The table lists 8 crystals that contain tin. For each one it gives the formation energy and mean nearest-neighbour distance. All values were calculated with PBEsol in VASP. Whether all of these crystals can be made is not clear from these calculations. Some of them exist only on paper.

```json
[
  {"crystal": "Si2SnS2O4", "structure": "P1", "formation energy (eV/atom)": -1.7833, "mean nearest-neighbour distance (Å)": 1.771},
  {"crystal": "Rb2CaSnBrCl5", "structure": "Amm2", "formation energy (eV/atom)": -1.8134, "mean nearest-neighbour distance (Å)": 2.847},
  {"crystal": "HgSnS2", "structure": "P-4m2", "formation energy (eV/atom)": -0.1206, "mean nearest-neighbour distance (Å)": 2.617},
  {"crystal": "SiSn7", "structure": "P-43m", "formation energy (eV/atom)": 0.0542, "mean nearest-neighbour distance (Å)": 2.709},
  {"crystal": "CuAg5Sn2", "structure": "P2_1/m", "formation energy (eV/atom)": -0.0212, "mean nearest-neighbour distance (Å)": 2.846},
  {"crystal": "NiCuSn", "structure": "I4/mmm", "formation energy (eV/atom)": -0.1522, "mean nearest-neighbour distance (Å)": 2.520},
  {"crystal": "Sn4TeSeS2", "structure": "Pmmm", "formation energy (eV/atom)": -0.3595, "mean nearest-neighbour distance (Å)": 2.943},
  {"crystal": "MgSnSe2", "structure": "R-3m", "formation energy (eV/atom)": -0.8026, "mean nearest-neighbour distance (Å)": 2.821}
]
```

The formation energy does not tell you much about the mean nearest-neighbour distance here. We see no clear trend. The formation energy of Si2SnS2O4 is -1.7833 eV/atom. That of Rb2CaSnBrCl5 is -1.8134 eV/atom, almost the same. Still, their mean nearest-neighbour distance values differ clearly: 1.771 Å and 2.847 Å. The mean nearest-neighbour distance is largest for Sn4TeSeS2 (2.943 Å) and smallest for Si2SnS2O4 (1.771 Å).